### Point defects in crystals that contain chromium compared by outward shift of the neighbours and maximum atomic spin moment

Here we give calculated outward shift of the neighbours and maximum atomic spin moment for 12 point defects in crystals that contain chromium. All values come from r2SCAN runs in the unnamed plane-wave code.

| crystal | crystal structure | defect | mean outward shift of neighbours (Å) | max. spin moment of an atom (μB) |
|---|---|---|---|---|
| Cr2CdS4 | spinel | Cr-on-Cd antisite, cell of 28 atoms | -0.1 | 3.27 |
| Cr2F5 | C2/c | Cr vacancy (4-fold site), cell of 27 atoms | 0.3 | 3.05 |
| NbCr2 | cubic Laves | Cr-on-Nb antisite, cell of 24 atoms | 0.0 | 2.87 |
| MgMnCr4Se8 | F-43m | Cr vacancy, cell of 27 atoms | 0.1 | 4.28 |
| CrPb2O5 | C2/m | O vacancy (site 3 of 4), cell of 31 atoms | -0.3 | 0.77 |
| NaCrS2 | R-3m | Na vacancy, cell of 27 atoms | 0.0 | 2.79 |
| CrAg2O2 | P-3m1 | Cr vacancy, cell of 34 atoms | 0.2 | 2.06 |
| ZnCr2O4 | I4_1/amd | Cr vacancy, cell of 27 atoms | 0.2 | 2.41 |
| CrAl3Cd2S8 | R-3m | S vacancy (next to 3 Al and 1 Cd), cell of 27 atoms | -0.2 | 2.79 |
| CrFeO3 | R-3 | Fe-on-Cr antisite, cell of 40 atoms | 0.0 | 3.78 |
| TaCr3Ag2S8 | R-3m | S vacancy (next to 1 Ag and 3 Cr), cell of 27 atoms | -0.4 | 2.94 |
| CrCuS2 | R3m | Cu-on-Cr antisite, cell of 28 atoms | 0.0 | 2.72 |

Of all entries, the Cr vacancy in MgMnCr4Se8 has the largest maximum atomic spin moment, at 4.28 μB, and the O vacancy in CrPb2O5 the smallest, at 0.77 μB. In this table, outward shift of the neighbours and maximum atomic spin moment show no clear relation. Averaged over the 4 entries that contain oxygen, the maximum atomic spin moment is 2.25 μB. For the rest it is 3.09 μB.